This table holds calculated effective electron mass, effective hole mass, Young's modulus and bulk modulus for 14 crystals of three elements. The calculations used PBE+D3(BJ) as implemented in VASP.

| crystal | structure | electron mass (mₑ) | hole mass (mₑ) | Young's modulus (GPa) | bulk modulus (GPa) |
|---|---|---|---|---|---|
| Ag4I3Cl | P3m1 | 0.24 | 0.647 | 16.0 | 20.3 |
| CdHgCl4 | C2/m | 0.42 | 1.280 | 20.3 | 21.0 |
| MgZnBr4 | P2/m | 0.35 | 1.125 | 29.2 | 21.8 |
| AlInTe2 | P-6m2 | 0.47 | 0.227 | 38.1 | 24.7 |
| In2SeS | P3m1 | 0.10 | 0.177 | 39.6 | 28.0 |
| In2SeS | P-3m1 | 0.10 | 0.187 | 38.5 | 28.5 |
| Al2SeS | P3m1 | 0.52 | 0.521 | 49.5 | 32.6 |
| In2SeS | P2_1/m | 0.25 | 0.271 | 46.2 | 33.1 |
| Zn2PI | P3m1 | 0.18 | 0.242 | 36.4 | 34.9 |
| Hf3SeS5 | P31m | 0.54 | 0.596 | 67.6 | 38.0 |
| Bi2Te2Se | R3m | 0.10 | 0.098 | 59.8 | 39.6 |
| Zn2SO4 | P2/c | 0.39 | 0.675 | 59.4 | 52.1 |
| Zn3Te2Se | P3m1 | 0.09 | 0.192 | 62.1 | 52.8 |
| Mo2TeSe3 | P-3m1 | 0.66 | 1.009 | 97.0 | 54.0 |

- A higher bulk modulus mostly goes with a higher Young's modulus in this table.
- Zn2PI runs against this: its bulk modulus is higher than that of In2SeS (P3m1) (34.9 GPa against 28.0 GPa), yet its Young's modulus is lower (36.4 GPa against 39.6 GPa).
- Mo2TeSe3 has the highest Young's modulus in the table (97.0 GPa), and Ag4I3Cl has the lowest Young's modulus (16.0 GPa).
- The 8 crystals that contain selenium have a mean Young's modulus of 57.5 GPa, the others one of 33.2 GPa.